### The minimum optical phonon frequency, maximum zone-centre phonon frequency without LO shift, formation energy and mean nearest-neighbour distance of selected crystals that contain selenium, as calculated

The data set covers 13 crystals that contain selenium. For each of them the minimum optical phonon frequency, maximum zone-centre phonon frequency without LO shift, formation energy and mean nearest-neighbour distance were calculated in VASP with PBE, and the results are listed in the table.

```
crystal	min. optical phonon at Γ (cm⁻¹)	max. phonon at Γ, no LO shift (cm⁻¹)	formation energy (eV/atom)	mean nearest-neighbour distance (Å)
Zn2PbSe2S (P-3m1)	-115.7	212.52	-0.42	2.73
HfSiSe4 (Cmmm)	-86.0	356.98	-0.61	2.53
GePbSe4 (Cmmm)	-86.0	173.49	0.10	2.61
Pb6TeSe5 (P3m1)	18.9	141.78	-0.47	3.06
CdPbSe2 (P3m1)	21.2	167.55	-0.48	2.76
Zn2Cd2Te3Se (R3m)	26.4	203.85	-0.49	2.65
Zn2Hg2TeSe3 (Fmm2)	28.3	189.46	-0.40	2.58
Zn4CdSeS4 (R3m)	30.5	319.18	-0.72	2.40
Zn3CdSe2S2 (P3m1)	34.0	305.79	-0.68	2.44
ZnHgTeSe (Pmm2)	34.3	172.12	-0.35	2.62
LiBSe2 (R3m)	65.3	762.41	-0.31	2.11
Zn2SeS (P-4m2)	78.7	270.79	-0.75	2.40
CaSeO4 (I4_1/a)	136.7	810.41	-1.64	1.81
```

As a rule, though not without exceptions, the crystals whose mean nearest-neighbour distance is larger are those whose maximum zone-centre phonon frequency without LO shift is lower. One departure from this trend is Zn2PbSe2S: its mean nearest-neighbour distance of 2.73 Å is larger than that of GePbSe4 (2.61 Å), yet its maximum zone-centre phonon frequency without LO shift, 212.52 cm⁻¹, is higher than the 173.49 cm⁻¹ of GePbSe4. The mean nearest-neighbour distance is largest for Pb6TeSe5, with 3.06 Å, and smallest for CaSeO4, with 1.81 Å. By convention, imaginary phonon frequencies appear in the tables as negative values, so a negative entry signals that the structure is unstable in this form.